Point defects in crystals that contain titanium: outward shift of the neighbours and defect formation energy

Calculations with SevenNet-0+D3(BJ), performed in SevenNet, yield the outward shift of the neighbours and defect formation energy of the 11 point defects in crystals that contain titanium listed below.

| crystal | crystal structure | defect | mean outward shift of neighbours (Å) | defect formation energy (eV) |
|---|---|---|---|---|
| Mg2TiO4 | spinel | Mg vacancy, cell of 27 atoms | 0.122 | 9.041 |
| HfTiO4 | Cm | Hf vacancy (site 2 of 2), cell of 35 atoms | 0.109 | 16.431 |
| PbTiO3 | P4mm | O vacancy (next to 2 Ti), cell of 29 atoms | 0.107 | 5.100 |
| KLaTi2O6 | Amm2 | Ti vacancy, cell of 29 atoms | 0.106 | 14.278 |
| Ba3ZrTi2O9 | Cmm2 | Ba vacancy (site 2 of 2), cell of 29 atoms | 0.077 | 8.701 |
| Mg4HfTiO8 | P222_1 | O vacancy (site 2 of 4), cell of 27 atoms | 0.067 | 7.114 |
| Mg2TiGeO6 | R3 | Ti-on-Ge antisite, cell of 40 atoms | 0.038 | -4.190 |
| Ba2TiSnO6 | Fm-3m | O vacancy, cell of 29 atoms | 0.025 | 3.877 |
| TiSnSe4 | P3m1 | Se-on-Sn antisite, cell of 24 atoms | -0.038 | 1.620 |
| HfTiS4 | P-3m1 | Ti-on-Hf antisite, cell of 24 atoms | -0.069 | 0.839 |
| TiSiN2O | Cc | O vacancy, cell of 29 atoms | -0.232 | 6.028 |

Of all crystals listed, the Hf vacancy in HfTiO4 has the highest defect formation energy (16.431 eV) and the Ti-on-Ge antisite in Mg2TiGeO6 the lowest (-4.190 eV). Crystals with a higher defect formation energy tend to have a larger outward shift of the neighbours as well. Of the O vacancy in TiSiN2O and the Ti-on-Ge antisite in Mg2TiGeO6, it is the O vacancy in TiSiN2O that has the higher defect formation energy (6.028 eV, against -4.190 eV for the Ti-on-Ge antisite in Mg2TiGeO6). Its outward shift of the neighbours, however, is smaller: -0.232 Å against 0.038 Å. Each defect is neutral, and its energy is computed for atoms exchanged with the pure elements.